## Calculated elastic constant C11, elastic constant C44 and Fermi velocity of crystals with the Heusler structure

This table collects calculated elastic constant C11, elastic constant C44 and Fermi velocity for 8 crystals with the Heusler structure. All values come from r2SCAN calculations carried out in VASP.

| crystal | C11 (GPa) | C44 (GPa) | mean Fermi velocity (×10⁵ m/s) |
|---|---|---|---|
| Ni2AgGe | 177 | 13 | 6.0 |
| MnAg2Sn | 76 | 44 | 8.8 |
| CdAg2Au | 99 | 55 | 14.0 |
| MnCo2Sb | 264 | 113 | 8.2 |
| GaFeCo2 | 282 | 150 | 5.0 |
| TaFe2W | 311 | 86 | 2.8 |
| CaCdPd2 | 84 | 43 | 7.4 |
| MnNi2Si | 216 | 92 | 5.2 |

The Fermi velocity is highest for CdAg2Au and lowest for TaFe2W, the two values being 14.0 ×10⁵ m/s and 2.8 ×10⁵ m/s. As a rule, though not without exceptions, the crystals whose Fermi velocity is higher have the lower elastic constant C11. Compared with Ni2AgGe, MnCo2Sb has the higher Fermi velocity (8.2 ×10⁵ m/s against 6.0 ×10⁵ m/s) and yet the higher elastic constant C11 (264 GPa against 177 GPa). The 3 crystals that contain silver have a mean Fermi velocity of 9.6 ×10⁵ m/s, against 5.7 ×10⁵ m/s for the others.